### Band gap, Debye temperature and Young's modulus of crystals that contain selenium

HSE06 calculations in the unnamed code gave the band gap, Debye temperature and Young's modulus listed here for 11 crystals that contain selenium.

\begin{tabular}{lrrrr}
\hline
crystal & structure & band gap (eV) & elastic Debye temperature (K) & Young's modulus (GPa) \\
\hline
La2Se3 & P-3m1 & 2.55 & 179.59 & 42.9 \\
CaMgGaAgSe4 & I-4 & 2.41 & 185.20 & 32.0 \\
Ga2CuAgTe2Se2 & C2 & 1.18 & 223.87 & 59.8 \\
Mg2GaAgSe4 & I-42m & 2.47 & 230.43 & 48.6 \\
KInSe2 & R-3m & 1.97 & 230.91 & 53.2 \\
Ga2CuAgSe4 & I-4 & 1.32 & 245.77 & 65.0 \\
LiGaSe2 & I-42d & 3.16 & 252.94 & 50.8 \\
ZnSe & R3m & 2.36 & 275.03 & 74.7 \\
Zn2SeO & P-4m2 & 1.46 & 321.76 & 90.9 \\
Mg6TeSe5 & C2/m & 2.17 & 371.02 & 103.5 \\
Al3CuP2Se2 & P-4m2 & 1.93 & 393.02 & 98.7 \\
\hline
\end{tabular}

Crystals with a higher Young's modulus mostly have a higher Debye temperature as well. Ga2CuAgTe2Se2 and LiGaSe2 are an exception. With 59.8 GPa against 50.8 GPa, Ga2CuAgTe2Se2 has the higher Young's modulus, yet its Debye temperature of 223.87 K is lower than the 252.94 K of LiGaSe2. The highest Debye temperature belongs to Al3CuP2Se2 at 393.02 K, the lowest Debye temperature to La2Se3 at 179.59 K. Of the crystals, 4 contain silver. Their mean Debye temperature is 221.32 K, against 289.18 K for the others.